# Values of distance to the site's neighbours and change in volume per atom for a set of point defects in crystals that contain platinum

We look at 10 point defects in crystals that contain platinum in this table. The columns hold the distance to the site's neighbours and change in volume per atom. Every value was calculated with UPET using PET-OMat-S.

```
crystal  crystal structure                                                             defect  mean distance to neighbours (Å)  change in volume (%)
NiPt                  R-3m                                         Fe-doped, cell of 32 atoms                           2.6087                -1.182
PtS               P4_2/mmc                                         Al-doped, cell of 32 atoms                           2.4134                -0.153
Pt2SiGe                 Pm                                                           12.5% Al                           2.6986                 0.172
Fe6CoPt             P4/mmm                                                           4.17% Mn                           2.6067                 0.234
PtGe2                 Pnnm                    6.25% Ga, +1% biaxial strain in the (100) plane                           2.5872                 0.298
ZnAgPt2               Pmmm  In-doped, +1% biaxial strain in the (100) plane, cell of 32 atoms                           2.8506                 0.516
TiPtSi               I-4m2                    25% Ta, −0.8% biaxial strain in the (001) plane                           2.5652                 0.847
Pt2WMo                Pmm2                                         Pb-doped, cell of 32 atoms                           2.8853                 1.728
PtSnS                P2_13                                         Te-doped, cell of 24 atoms                           2.6702                 2.737
Ni7Pt                Fm-3m                                                           14.3% Au                           2.5931                 7.300
```

Which crystal has the largest change in volume per atom? It is Ni7Pt with 14.3% Au, at 7.300 %. The smallest belongs to Fe-doped NiPt, at -1.182 %. Now compare distance to the site's neighbours and change in volume per atom. In this table there is no clear relation between them. Compare Fe6CoPt with 4.17% Mn and Ni7Pt with 14.3% Au. Their distance to the site's neighbours is nearly the same: 2.6067 Å and 2.5931 Å. Their change in volume per atom is clearly not: 0.234 % and 7.300 %.